Below are 9 crystals of space group P-31m. Their band gap, volume per atom and formation energy were calculated with LDA. The program was CP2K. Unlike the other values, the mean atomic mass is fixed by the formula.

```
crystal      mean atomic mass (u)  band gap (eV)  volume per atom (Å³)  formation energy (eV/atom)
InGeTe3                     114.0           0.18                30.369                     -0.1809
GaGeTe3                     105.0           0.00                28.513                     -0.1044
Zr10AlGaSn6                  95.6           0.00                20.340                     -0.7107
PbAs2O6                      50.3           2.08                12.338                     -1.4371
HgAs2O6                      49.6           0.73                11.279                     -1.2111
NiSb2O6                      44.2           0.21                11.055                     -1.1902
NiAs2O6                      33.8           0.79                 9.398                     -1.2512
Si6O                         26.4           0.00                13.379                      0.2441
NiP2O6                       24.1           1.03                 8.161                     -1.9876
```

No crystal in the table has a formation energy above that of Si6O, which is 0.2441 eV/atom. No crystal has one below that of NiP2O6, which is -1.9876 eV/atom. Crystals with a larger band gap mostly have a lower formation energy. The tendency does not hold for InGeTe3 and Zr10AlGaSn6. The band gap of InGeTe3 is 0.18 eV, that of Zr10AlGaSn6 is 0.00 eV. The formation energy of InGeTe3 is -0.1809 eV/atom, that of Zr10AlGaSn6 is -0.7107 eV/atom, so it is higher for InGeTe3. Split the table into two groups. The 3 crystals that contain nickel have a mean formation energy of -1.4763 eV/atom. The rest have a mean of -0.5667 eV/atom. The formation energy rises steadily in the series NiP2O6 -1.9876 eV/atom, NiAs2O6 -1.2512 eV/atom, NiSb2O6 -1.1902 eV/atom. Here one element is replaced by heavier members of its group.

Expect LDA to give slightly small volumes. The densities then turn out slightly too high.